Here we look at 6 crystals that contain tellurium. Their band gap and effective hole mass were calculated with LDA in FLEUR and are given in the table. All structures used here had first been relaxed with rVV10. Unlike the other columns, the mean atomic mass is not calculated here but taken from the formula.

```
crystal,structure,band gap (eV),hole mass (mₑ),mean atomic mass (u)
MoTeSe,P6_3mc,0.64,1.13,100.84
Mo2TeSeS2,P3m1,0.30,0.93,77.10
Sc2Ge2Te5,P-3m1,0.69,0.81,97.02
Sc4GeTe7,P-3m1,0.46,0.44,95.47
Ge2As2Te5,P-3m1,0.30,0.12,103.68
GeBi2Te4,R-3m,0.49,0.11,143.00
```

Knowing the effective hole mass of a crystal here tells us little about its band gap. As is usual for LDA, the calculated band gaps are expected to be somewhat smaller than measured ones.